# Volume per atom and density in crystals that contain bismuth

With r2SCAN+rVV10 in the unnamed plane-wave code, we calculate the volume per atom and density of 16 crystals that contain bismuth and list them below.

| crystal | structure | volume per atom (Å³) | density (g/cm³) |
|---|---|---|---|
| Bi4Te3S3 | R3m | 30.3 | 7.218 |
| Y2Bi2SbCl | P3m1 | 31.9 | 6.530 |
| VBiSe4 | P-6m2 | 24.2 | 6.596 |
| Bi2Te2Se | R-3m | 33.0 | 7.579 |
| Li2BiAsO6 | R3 | 10.7 | 6.112 |
| Ba3Sr3GaBiO2 | P-4m2 | 29.0 | 5.638 |
| Ge2BiSbS5 | R3m | 23.4 | 5.018 |
| ScFe2BiO6 | R3 | 11.7 | 6.574 |
| TaSn2BiO6 | Amm2 | 16.0 | 7.511 |
| Bi4Te3 | R-3m | 34.9 | 8.292 |
| GeBiSb3Te7 | P3m1 | 32.1 | 6.636 |
| BiI | zinc blende | 51.5 | 5.417 |
| BiSb3Te2Se4 | Cm | 29.5 | 6.450 |
| YBi3Se2O4 | Amm2 | 18.0 | 8.628 |
| ScFeBi2O6 | R3 | 12.9 | 7.886 |
| NbSn2BiO6 | Pmm2 | 16.1 | 6.548 |

The density does not follow the volume per atom in any clear way across these crystals. We obtain the density by dividing the mean atomic mass by the volume per atom. If the mass is in u and the volume in Å³, a factor of 1.6605 converts the result to g/cm³.